Calculated Young's modulus and bulk modulus of crystals of space group Cm

Calculations with MACE-MPA-0 in MACE 0.3.16 yield the Young's modulus and bulk modulus of the 9 crystals of space group Cm in the table. Unlike the other columns, the mean atomic mass is fixed by the formula alone.

| crystal | mean atomic mass (u) | Young's modulus (GPa) | bulk modulus (GPa) |
|---|---|---|---|
| Ta4Nb2C3 | 105 | 284.0 | 276.3 |
| Mg2ZnCd2O5 | 42 | 86.7 | 99.6 |
| InB5N6 | 21 | 276.1 | 180.3 |
| KEuAl2Au2 | 106 | 42.2 | 35.8 |
| Si5Ge2Sn2C | 54 | 81.1 | 68.0 |
| Si11Ge2SnC2 | 37 | 86.9 | 68.2 |
| Zn6Al3GaO12 | 33 | 143.6 | 162.7 |
| AlGa4BSb6 | 87 | 67.3 | 54.2 |
| Mg2Zn2CdO5 | 37 | 97.3 | 107.9 |

A higher bulk modulus mostly goes with a higher Young's modulus. The tendency does not hold for Mg2ZnCd2O5 and Si11Ge2SnC2: the bulk modulus of Mg2ZnCd2O5 is higher (99.6 GPa against 68.2 GPa), but its Young's modulus, 86.7 GPa, is lower than that of Si11Ge2SnC2, 86.9 GPa. At the extremes of bulk modulus stand Ta4Nb2C3 with 276.3 GPa and KEuAl2Au2 with 35.8 GPa.